Calculated values of minimum optical phonon frequencies for a set of crystals that contain tantalum

We ran r2SCAN calculations in GPAW for 12 crystals that contain tantalum, and the table shows the resulting minimum optical phonon frequencies. No calculation was needed for the mean atomic mass, because it is set by the formula of each crystal.

| crystal | structure | mean atomic mass (u) | min. optical phonon at Γ (cm⁻¹) |
|---|---|---|---|
| TaSiC2 | P-4m2 | 58 | 201.45 |
| TaNbC2 | P-6m2 | 74 | 152.39 |
| TaAlFe2 | Heusler | 80 | 220.89 |
| TaGe2B | P3m1 | 84 | 116.67 |
| TaCu3Se4 | P-43m | 86 | 70.18 |
| TaCo3 | Cu3Au type | 89 | 175.71 |
| TaNbAs2 | Imm2 | 106 | 131.89 |
| TaCu3Te4 | P-43m | 110 | 66.51 |
| LiTaTe2 | P6_3/mmc | 111 | 31.13 |
| TaGe | P6_3/mmc | 127 | 48.32 |
| TaNb3Bi2As2 | Pmm2 | 128 | 46.98 |
| TaW3 | Cu3Au type | 183 | 90.46 |

Of all entries, LiTaTe2 has the lowest minimum optical phonon frequency and TaAlFe2 the highest, at 31.13 cm⁻¹ and 220.89 cm⁻¹ respectively. Looking at minimum optical phonon frequency and mean atomic mass side by side, most crystals with a higher minimum optical phonon frequency show a lower mean atomic mass. The trend does not hold for TaW3 and LiTaTe2. TaW3 has a higher minimum optical phonon frequency than LiTaTe2 (90.46 cm⁻¹ and 31.13 cm⁻¹). Its mean atomic mass of 183 u is still higher than the 111 u of LiTaTe2.